For 14 cadmium-doped crystals, the table gives the change in volume per atom and maximum gap near the Fermi level as we calculate them with PBEsol, using VASP 6.6.1.

| crystal | crystal structure | defect | change in volume (%) | max. gap near the Fermi level (eV) |
|---|---|---|---|---|
| AlGa3In2N6 | Cm | Cd-doped, cell of 24 atoms | 0.09 | 0.926 |
| Li2Mg2BiAs | P-4m2 | Cd-doped, cell of 24 atoms | 0.37 | 0.356 |
| Ga3InP4 | R3m | Cd-doped, +3% biaxial strain in the (0001) plane, cell of 32 atoms | 0.39 | 0.606 |
| AlGaInP3 | P3m1 | Cd-doped, cell of 36 atoms | 0.88 | 1.048 |
| GaInAsP | P-4m2 | Cd-doped, +1.5% biaxial strain in the (001) plane, cell of 32 atoms | 1.04 | 0.237 |
| AlInP2 | P-4m2 | Cd-doped, cell of 32 atoms | 1.16 | 1.516 |
| ZnSnO3 | R3c | Cd-doped, cell of 40 atoms | 1.50 | 1.115 |
| ZnS | P6_3mc | Cd-doped, cell of 32 atoms | 1.51 | 2.000 |
| AlGa4N5 | R3m | Cd-doped, cell of 40 atoms | 1.66 | 1.679 |
| GaAlN2 | Pmn2_1 | Cd-doped, cell of 32 atoms | 2.24 | 2.541 |
| AlGaO3 | R-3 | Cd-doped, cell of 40 atoms | 2.37 | 3.450 |
| AlCuO2 | P6_3/mmc | Cd-doped, cell of 32 atoms | 2.40 | 1.050 |
| Al7GaN8 | Cmmm | Cd-doped, cell of 32 atoms | 3.77 | 2.526 |
| LiNbO3 | C2/m | Cd-doped, cell of 30 atoms | 4.51 | 3.290 |

The change in volume per atom is largest for Cd-doped LiNbO3, at 4.51 %, and smallest for Cd-doped AlGa3In2N6, at 0.09 %. Crystals with a larger change in volume per atom mostly have a larger maximum gap near the Fermi level as well. The tendency does not hold for Cd-doped AlCuO2 and Cd-doped ZnS. Although Cd-doped AlCuO2 has the larger change in volume per atom of the two, 2.40 % against 1.51 %, its maximum gap near the Fermi level of 1.050 eV is smaller than the 2.000 eV of Cd-doped ZnS. A second exception involves Cd-doped GaInAsP and Cd-doped AlGa3In2N6: Cd-doped GaInAsP has the larger change in volume per atom (1.04 % against 0.09 %), yet its maximum gap near the Fermi level is smaller than that of Cd-doped AlGa3In2N6 (0.237 eV against 0.926 eV). Averaged over the 5 crystals that contain indium, the change in volume per atom is 0.71 %, against 2.26 % for the remaining crystals. A close match in change in volume per atom (2.37 % for Cd-doped AlGaO3, 2.40 % for Cd-doped AlCuO2) does not carry over to the maximum gap near the Fermi level, which is 3.450 eV for Cd-doped AlGaO3 and 1.050 eV for Cd-doped AlCuO2.